Table of net spin moments per atom for crystals of space group P2/m

For 9 crystals of space group P2/m, we calculated the net spin moments per atom with HSE06 in the unnamed code, and the results are listed in the table. Keep in mind that the structures were not relaxed with the same method: the relaxation was done with PBEsol. The mean atomic mass follows from the formula of each crystal and was not calculated.

| crystal | net moment per atom (μB) | mean atomic mass (u) |
|---|---|---|
| Li2FeCoO4 | 0.6 | 24 |
| AlCo3Ni4 | 1.0 | 55 |
| Al4Co3Ni2Ru3 | 0.5 | 59 |
| Co3Ni5 | 1.2 | 59 |
| Co3Cu5 | 0.7 | 62 |
| Co3Ni4Pd | 1.2 | 65 |
| PrSmO3 | 1.4 | 68 |
| VCuHI2 | 0.0 | 74 |
| TiFeTe4 | 0.4 | 102 |

Of all the crystals listed, PrSmO3 has the largest net spin moment per atom (1.4 μB) and VCuHI2 the smallest (0.0 μB). The mean atomic mass and the net spin moment per atom of these crystals do not follow each other in any clear way.